### Density of states near the Fermi level, Fermi velocity and mean nearest-neighbour distance of crystals of two elements

What follows are the calculated density of states near the Fermi level, Fermi velocity and mean nearest-neighbour distance of 12 crystals of two elements. The method was optB86b-vdW, and the program was VASP 6.6.1. Unlike the other columns, the mean atomic mass is not a calculated value. It is read off the formula.

```
crystal             DOS within 0.2 eV of the Fermi level (states/eV per atom)  mean Fermi velocity (×10⁵ m/s)  mean nearest-neighbour distance (Å)  mean atomic mass (u)
LiIn (Fd-3m)                                                              0.2                            6.02                                2.965                  60.9
TaAl (WC type)                                                            0.5                            5.74                                2.857                 104.0
TaNb (Cmmm)                                                               1.4                            5.34                                2.850                 136.9
AuSn (NiAs type)                                                          0.3                           11.40                                2.847                 157.8
SnP (rock salt)                                                           0.3                           13.23                                2.786                  74.8
SnAs (zinc blende)                                                        0.9                            4.58                                2.773                  96.8
NbRu (CsCl type)                                                          1.6                            3.29                                2.739                  97.0
Si2Sn (I4/mmm)                                                            0.5                           11.87                                2.686                  58.3
MnPd (CsCl type)                                                          0.6                            5.92                                2.676                  80.7
CoW2 (Fmmm)                                                               0.6                            4.66                                2.549                 142.2
MnCo (WC type)                                                            1.4                            3.08                                2.416                  56.9
MoB2 (P6/mmm)                                                             0.5                            6.32                                1.966                  39.2
```

Of all the crystals here, SnP has the highest Fermi velocity, at 13.23 ×10⁵ m/s. MnCo has the lowest, at 3.08 ×10⁵ m/s. There is a clear tendency here. The density of states near the Fermi level is usually lower when the Fermi velocity is higher. Compare Si2Sn with LiIn. The Fermi velocity is 11.87 ×10⁵ m/s for Si2Sn and 6.02 ×10⁵ m/s for LiIn. The density of states near the Fermi level is 0.5 states/eV per atom for Si2Sn and 0.2 states/eV per atom for LiIn. So Si2Sn has the higher Fermi velocity but the higher density of states near the Fermi level. On average, the Fermi velocity is 10.27 ×10⁵ m/s for the 4 crystals that contain tin. For the rest, it is 5.05 ×10⁵ m/s.